With PBEsol in the unnamed plane-wave code, we calculate the basal-plane Drude plasma energy, c-axis product of resistivity and mean free path, mean nearest-neighbour distance and band gap of 6 crystals that contain scandium and list them below.

```
crystal           basal-plane Drude plasma energy (eV)  c-axis product of resistivity and mean free path (×10⁻¹⁶ Ω m²)  mean nearest-neighbour distance (Å)  band gap (eV)
ScTa5 (P-62m)                                     3.25                                                            9.00                                2.910           0.00
Sc2GaAg (P4/mmm)                                  4.19                                                           11.83                                2.906           0.00
Sc2GeTe (R-3m)                                    2.82                                                           41.97                                2.766           0.00
Sc2GeSe (R-3m)                                    3.07                                                           40.87                                2.700           0.00
Sc2Co (I4/mcm)                                    3.38                                                           20.05                                2.674           0.00
Sc3N2 (R-3m)                                      3.61                                                           58.87                                2.183           0.00
```

The mean nearest-neighbour distance ranges from 2.183 Å for Sc3N2 to 2.910 Å for ScTa5. The c-axis product of resistivity and mean free path and the mean nearest-neighbour distance mostly move in opposite directions in this table. The tendency fails for Sc2GeTe against Sc2Co: the c-axis product of resistivity and mean free path of Sc2GeTe is larger (41.97 ×10⁻¹⁶ Ω m² versus 20.05 ×10⁻¹⁶ Ω m²), and still its mean nearest-neighbour distance is larger (2.766 Å versus 2.674 Å).